We calculated the density of states near the Fermi level, work function and mean nearest-neighbour distance of 12 sheets that contain titanium with rev-vdW-DF2. The calculations used VASP 6.6.1. The table gives the results.

| crystal | form | DOS within 0.2 eV of the Fermi level (states/eV per atom) | work function (eV) | mean nearest-neighbour distance (Å) |
|---|---|---|---|---|
| TiTe2 | 2 layers | 0.5 | 5.08 | 2.792 |
| TiCrTe4 | single layer | 0.4 | 5.09 | 2.712 |
| Ti2W2Te7S | single layer | 0.6 | 5.04 | 2.664 |
| TiSn2Se6 | single layer | 0.3 | 5.90 | 2.641 |
| Zr2HfTiSe8 | 2 layers | 0.1 | 5.55 | 2.633 |
| Ti2PTe2 | turned 180°, Te over Te | 0.5 | 5.14 | 2.595 |
| Zr2TiWSe8 | 2 layers | 0.5 | 5.29 | 2.587 |
| Ti2MoSn2Se10 | single layer | 0.5 | 5.65 | 2.576 |
| TiSe2 | parallel, Se over Se | 0.3 | 5.52 | 2.553 |
| TiS2 | 2 layers | 0.2 | 5.98 | 2.440 |
| TiCl3 | single layer | 0.7 | 5.36 | 2.414 |
| TiCrS4 | 2 layers | 0.3 | 6.15 | 2.355 |

The work function ranges from 5.04 eV for Ti2W2Te7S to 6.15 eV for TiCrS4. Crystals with a larger mean nearest-neighbour distance tend to have a smaller work function. An exception is TiSn2Se6. Its mean nearest-neighbour distance of 2.641 Å is larger than the 2.414 Å of TiCl3. Its work function of 5.90 eV is larger than the 5.36 eV of TiCl3. Likewise, Zr2HfTiSe8 has a larger mean nearest-neighbour distance than Zr2TiWSe8 (2.633 Å vs. 2.587 Å) but a larger work function (5.55 eV vs. 5.29 eV). The mean work function is 5.09 eV among the 4 crystals that contain tellurium and 5.67 eV among the remaining ones.